This table collects the formation energies of 10 crystals that contain cobalt. The values come from PBEsol calculations carried out in GPAW 26.7.0. The mean atomic mass is not a computed result. It follows from the chemical formula.

| crystal | structure | formation energy (eV/atom) | mean atomic mass (u) |
|---|---|---|---|
| CoNi4Si10 | Immm | -0.49 | 38 |
| Fe2CoNiB2 | Pma2 | -0.31 | 42 |
| ZnCoTe2 | P-4m2 | -0.04 | 95 |
| Co3Sn2SeO | R3m | -0.40 | 73 |
| Co5C8 | F-43m | 1.19 | 30 |
| TiAl2Co2Ni | P-4m2 | 0.13 | 46 |
| VCoSi | P-62m | -0.59 | 46 |
| Co3TeO6 | R-3 | -0.81 | 40 |
| CoNi | Fd-3m | 0.01 | 59 |
| NbCoAgRu | Pmmm | 0.09 | 90 |

At the two ends of the range in formation energy stand Co5C8, with 1.19 eV/atom, and Co3TeO6, with -0.81 eV/atom. Within this set, the mean atomic mass does not follow the formation energy in any recognizable way.